# Crystals of four elements: computed density, density of states near the Fermi level, volume per atom and band gap

For 8 crystals of four elements, the density, density of states near the Fermi level, volume per atom and band gap were obtained from r2SCAN calculations carried out in VASP 6.6.1, and the results are compiled below.

| crystal | structure | density (g/cm³) | DOS within 0.2 eV of the Fermi level (states/eV per atom) | volume per atom (Å³) | band gap (eV) |
|---|---|---|---|---|---|
| AlIn2Sb2N | P3m1 | 5.47 | 0.160 | 26.01 | 0.0 |
| Cu2PdPtO4 | P2/m | 9.23 | 0.737 | 11.08 | 0.0 |
| Hf2Ti2CN | Pm | 9.30 | 0.494 | 14.25 | 0.0 |
| TaSi3Ge2C2 | Cmm2 | 5.80 | 0.336 | 15.55 | 0.0 |
| BaSrIrO4 | I4mm | 7.78 | 0.526 | 14.68 | 0.0 |
| NbMoCN | Pm | 8.38 | 0.471 | 10.65 | 0.0 |
| SnGeSiC | R3m | 5.17 | 0.024 | 18.58 | 0.0 |
| Co2Pd2Si5Ge | P4mm | 6.93 | 0.469 | 13.04 | 0.0 |

Among the crystals listed, AlIn2Sb2N exhibits the largest volume per atom, at 26.01 Å³, while NbMoCN exhibits the smallest, at 10.65 Å³. A higher density is generally accompanied by a smaller volume per atom, although the trend is not strict.

This tendency is not followed by Hf2Ti2CN and NbMoCN. Although the density of Hf2Ti2CN is higher (9.30 g/cm³ against 8.38 g/cm³), its volume per atom of 14.25 Å³ is larger than the 10.65 Å³ of NbMoCN. The mean atomic mass of Hf2Ti2CN, 80 u, exceeds that of NbMoCN, 54 u, and this is why Hf2Ti2CN is the denser crystal even though its volume per atom is larger.